The density of states near the Fermi level and lattice parameter a of 8 crystals of the WC type were calculated with PW91 in VASP and are gathered in the table that follows. Unlike the other columns, the mean atomic mass comes from the formula alone and not from the calculations.

| crystal | DOS within 0.2 eV of the Fermi level (states/eV per atom) | a (Å) | mean atomic mass (u) |
|---|---|---|---|
| InN | 0.2 | 3.2619 | 64 |
| WP | 0.4 | 3.2507 | 107 |
| NbN | 0.1 | 2.9793 | 53 |
| PtMo | 0.8 | 2.8175 | 146 |
| IrMo | 0.8 | 2.7858 | 144 |
| RuMo | 0.9 | 2.7736 | 99 |
| AgMo | 0.8 | 2.7729 | 102 |
| CoPd | 1.1 | 2.6991 | 83 |

No crystal here exceeds InN in lattice parameter a, and none falls below CoPd, whose value of 2.6991 Å compares with 3.2619 Å for InN. On the whole, the lattice parameter a runs against the density of states near the Fermi level. Where the density of states near the Fermi level is higher, the lattice parameter a is usually smaller. Not every pair follows it, however. For InN the density of states near the Fermi level is 0.2 states/eV per atom and for NbN it is 0.1 states/eV per atom, so InN has the higher density of states near the Fermi level, but its lattice parameter a of 3.2619 Å is larger than the 2.9793 Å found for NbN. Separating out the 4 crystals that contain molybdenum gives a mean lattice parameter a of 2.7874 Å for that group and 3.0477 Å for the remainder.